### Point defects in crystals that contain aluminium, with calculated change in volume per atom and distance to the site's neighbours

Calculations with PBEsol in the unnamed plane-wave code gave the change in volume per atom and distance to the site's neighbours of 13 point defects in crystals that contain aluminium, which are collected in the table.

```
crystal     crystal structure                      defect  change in volume (%)  mean distance to neighbours (Å)
Al3Ni                    Cmmm                      25% Pd                 2.039                            2.755
ZnAl2O4                spinel  Se-doped, cell of 56 atoms                 2.007                            2.159
Al3NiCuPt                 R3m  Zn-doped, cell of 24 atoms                -0.248                            2.686
AlIn3S6                    R3  Sn-doped, cell of 40 atoms                 2.444                            2.629
MnAl12                   Im-3  Fe-doped, cell of 52 atoms                -0.122                            2.650
AlIn3B2Sb6               C222  Sn-doped, cell of 24 atoms                -0.292                            2.305
Ti2AlC               P6_3/mmc   V-doped, cell of 32 atoms                -0.970                            2.018
Al2CuO4                spinel  Fe-doped, cell of 28 atoms                 0.527                            1.900
Al2Cu                  I4/mcm                       25% V                 2.965                            2.568
Zn3Al2Pt3                  Pm  Si-doped, cell of 32 atoms                -0.136                            2.717
Al                     I4/mmm                    3.12% Ru                -1.936                            2.753
Al2WMo5                 P-4m2  Mn-doped, cell of 32 atoms                -0.992                            2.833
AlCo2Si2                P-3m1  Ir-doped, cell of 45 atoms                 1.340                            2.533
```

Of all entries, Al2Cu with 25% V has the largest change in volume per atom (2.965 %) and Al with 3.12% Ru the smallest (-1.936 %). No clear connection between the distance to the site's neighbours and the change in volume per atom is apparent in these data. Although Al3Ni with 25% Pd and Al with 3.12% Ru are close in distance to the site's neighbours, at 2.755 Å and 2.753 Å, their change in volume per atom is 2.039 % and -1.936 % respectively.